Crystals that contain silver and their mean nearest-neighbour distance and density

For 13 crystals that contain silver we calculated the mean nearest-neighbour distance and density with PET-MAD-S 1.6 in UPET, and the table collects those values. You get the mean atomic mass straight from the formula, so it isn't a calculated result.

| crystal | mean nearest-neighbour distance (Å) | mean atomic mass (u) | density (g/cm³) |
|---|---|---|---|
| Mg2GaAgS4 (I-42m) | 2.3612 | 44.3 | 3.3 |
| Al3Cu3Ag (R3m) | 2.6203 | 54.2 | 6.3 |
| CuAg2AsS4 (I-4) | 2.3162 | 60.3 | 4.8 |
| Al4Ag3 (Amm2) | 2.7041 | 61.6 | 6.1 |
| CaAgAs (P-62m) | 2.8379 | 74.3 | 5.8 |
| Li4CuAgBi2 (R3m) | 2.8314 | 77.1 | 7.0 |
| Y2Mg3Ag5 (Amm2) | 2.7502 | 79.0 | 5.9 |
| Cs3Ag2Cl5 (P4/mmm) | 3.2624 | 79.2 | 4.6 |
| Ag6SiSb (Pmm2) | 2.8453 | 99.6 | 9.2 |
| AgPd (P4/mmm) | 2.8173 | 107.1 | 11.1 |
| Ag3Bi2AsSe6 (P-3m1) | 2.8533 | 107.5 | 7.5 |
| In2Ag3 (R-3m) | 2.8284 | 110.7 | 9.3 |
| InAg2Au (P-3m1) | 2.8937 | 131.9 | 11.7 |

A crystal with a higher mean atomic mass here usually also has a higher density, though it isn't a strict rule. Against the trend, Cs3Ag2Cl5 has a higher mean atomic mass than Al3Cu3Ag, 79.2 u against 54.2 u, and a density that is lower, 4.6 g/cm³ against 6.3 g/cm³. For Cs3Ag2Cl5, the atoms are heavier than for Al3Cu3Ag, yet the density is lower. Since density is mean atomic mass over volume per atom, the larger volume per atom of Cs3Ag2Cl5 (28.32 Å³ compared with 14.24 Å³) accounts for this.